**Calculated volume per atom, density of states near the Fermi level, density and refractive index at 193 nm of crystals that contain niobium**

This table gives calculated volume per atom, density of states near the Fermi level, density and refractive index at 193 nm for 6 crystals that contain niobium. The calculations used PBEsol and were run in VASP.

\begin{tabular}{lrrrrr}
\hline
crystal & structure & volume per atom (Å³) & DOS within 0.2 eV of the Fermi level (states/eV per atom) & density (g/cm³) & refractive index at 193 nm \\
\hline
NbPbO3 & cubic perovskite & 13.2 & 0.39 & 8.8 & 2.5 \\
BaNbO3 & cubic perovskite & 13.6 & 0.25 & 6.8 & 1.8 \\
Zr2TiNbN2 & Amm2 & 14.2 & 0.46 & 6.9 & 1.8 \\
NbPt & CsCl type & 16.5 & 1.48 & 14.5 & 1.6 \\
Nb2Cu3 & P4/nmm & 13.9 & 0.82 & 9.0 & 1.2 \\
TaNbRh6 & P4/mmm & 14.2 & 0.52 & 13.0 & 0.9 \\
\hline
\end{tabular}

NbPbO3 has the highest refractive index at 193 nm in the table, at 2.5. TaNbRh6 has the lowest refractive index at 193 nm, at 0.9. On the whole, the refractive index at 193 nm drops as the density of states near the Fermi level rises, though not in every case. Compare NbPt and TaNbRh6. The density of states near the Fermi level is 1.48 states/eV per atom for NbPt and 0.52 states/eV per atom for TaNbRh6, so NbPt has the higher density of states near the Fermi level. Still, its refractive index at 193 nm of 1.6 is higher than the 0.9 of TaNbRh6.